Table of mean nearest-neighbour distance and effective electron mass: crystals that contain gallium

For 10 crystals that contain gallium we have calculated the mean nearest-neighbour distance and effective electron mass with LDA, and the runs were done in CP2K 2026.2. The results are tabulated below.

```
crystal              mean nearest-neighbour distance (Å)  electron mass (mₑ)
GaInTeSe (R3m)                                     2.607               0.062
Al2Ga2GeSb2Te (C2)                                 2.509               0.145
Al2GaIn2N5 (R3m)                                   1.936               0.151
Al2GaB3N6 (P31m)                                   1.634               0.695
AlGaIn2S6 (Cm)                                     2.365               0.165
AlGaIn4As2P4 (C222)                                2.467               0.055
Sc3GaN4 (P-43m)                                    2.018               0.368
Al3Ga4Sb7 (R3m)                                    2.628               0.035
Ga4Sb2PN (I-4)                                     2.191               0.047
Al5GaP6 (P3m1)                                     2.348               0.321
```

By and large, the effective electron mass falls as the mean nearest-neighbour distance rises. Crystals whose mean nearest-neighbour distance is larger tend to have an effective electron mass that is smaller. Al2Ga2GeSb2Te goes against this: its mean nearest-neighbour distance is larger than that of Ga4Sb2PN (2.509 Å against 2.191 Å), yet its effective electron mass is larger (0.145 mₑ against 0.047 mₑ).